# A table of Poisson's ratio, shear modulus and transverse speed of sound for crystals of space group Cmmm

In the table that follows, each of 17 crystals of space group Cmmm is listed with its Poisson's ratio, shear modulus and transverse speed of sound, as calculated in UPET with PET-OMat-S.

```
crystal	Poisson's ratio	shear modulus (GPa)	transverse speed of sound (km/s)
Zr3MoN4	0.3059	112.9	3.849
TiNbRu2O8	0.3285	82.9	3.775
MnFe2Co	0.2904	79.1	3.087
Ta3NbC4	0.2631	175.5	3.721
Hf4CN	0.2714	96.3	2.736
YFe2ReSi2	0.2664	82.8	3.176
YNbO4	0.3142	70.5	3.753
MnIr5	0.1931	185.6	3.054
NbSi3C4	0.2746	117.8	4.857
VWSi2Ge2	0.2010	126.8	3.865
Cd3SnS4	0.3040	28.6	2.270
ZrCr3N4	0.2373	133.3	4.558
MnNi2Pd2Pt3	0.3157	67.1	2.174
MnFeCo	0.2912	80.1	3.113
ZrHfCo4Si4	0.2681	98.7	3.596
MoSe2O9	0.1724	101.0	4.966
AlMo	0.3131	74.0	3.333
```

The Poisson's ratio ranges from 0.1724 for MoSe2O9 up to 0.3285 for TiNbRu2O8. As a rule, though not without exceptions, a higher shear modulus goes together with a lower Poisson's ratio in this table. One exception is Zr3MoN4 compared with YFe2ReSi2. Its shear modulus of 112.9 GPa exceeds the 82.8 GPa of YFe2ReSi2, while its Poisson's ratio of 0.3059 is higher than the 0.2664 of YFe2ReSi2.